**Table of Young's modulus and minimum optical phonon frequency for crystals of four elements**

For this exercise we computed the Young's modulus and minimum optical phonon frequency of 11 crystals of four elements with GFN1-xTB, using tblite, and collected the results in the following table.

| crystal | Young's modulus (GPa) | min. optical phonon at Γ (cm⁻¹) |
|---|---|---|
| Si4GeSnC4 (Imm2) | 236 | 94 |
| AlB3P2N2 (R3m) | 242 | 144 |
| Ga8GeSnO16 (P-1) | 129 | 72 |
| Ga5InAs3P3 (Pm) | 80 | 40 |
| Al5GaAs5P (Cm) | 78 | 48 |
| Al7InAs3P5 (Cm) | 81 | 44 |
| YAl2Ga5O12 (R3) | 76 | 74 |
| Si4GePbN8 (Pm) | 166 | 67 |
| Al3Ga3AsP5 (P1) | 90 | 85 |
| NbWMo2Se8 (Pmm2) | 66 | 16 |
| NbSi3Ge2C2 (Cm) | 101 | 72 |

The Young's modulus ranges from 66 GPa for NbWMo2Se8 up to 242 GPa for AlB3P2N2. On the whole, the Young's modulus rises along with the minimum optical phonon frequency: where the minimum optical phonon frequency is higher, the Young's modulus is usually higher too.

You can see an exception in YAl2Ga5O12 and Al7InAs3P5: YAl2Ga5O12 has the higher minimum optical phonon frequency of the two, 74 cm⁻¹ compared with 44 cm⁻¹, and still its Young's modulus (76 GPa) is lower than that of Al7InAs3P5 (81 GPa). If we split the table into the 4 crystals that contain arsenic and the remaining ones, the mean Young's modulus is 82 GPa for the first group and 145 GPa for the second. Calculations of this kind do not show whether all of these crystals can actually be made, and some of them exist only on paper.